## Ionisation energy and band gap for a set of sheets that contain tellurium

We calculated the ionisation energy and band gap of 8 sheets that contain tellurium with vdW-DF-C09 in SIESTA 5.4.2, and the table summarizes the results.

| crystal | form | ionisation energy (eV) | band gap (eV) |
|---|---|---|---|
| GeTe | single layer | 4.245 | 0.79 |
| GeBi2Te4 | 2 layers | 4.852 | 0.64 |
| MoTe2 | 2 layers | 4.904 | 0.92 |
| Bi2Te3 | 2 layers | 5.014 | 0.57 |
| SnBi2Te4 | single layer | 5.164 | 0.87 |
| BiSbTe3 | single layer | 5.209 | 0.92 |
| PbBi2Te4 | single layer | 5.436 | 1.13 |
| SrBi2Te4 | single layer | 5.633 | 1.28 |

- The band gap and the ionisation energy tend to go together in this table: a larger band gap usually comes with a higher ionisation energy.
- GeTe and Bi2Te3 go against this trend. GeTe has the larger band gap of the two (0.79 eV against 0.57 eV), yet its ionisation energy (4.245 eV) is lower than that of Bi2Te3 (5.014 eV).
- SrBi2Te4 has the highest ionisation energy in the table (5.633 eV), and GeTe the lowest (4.245 eV).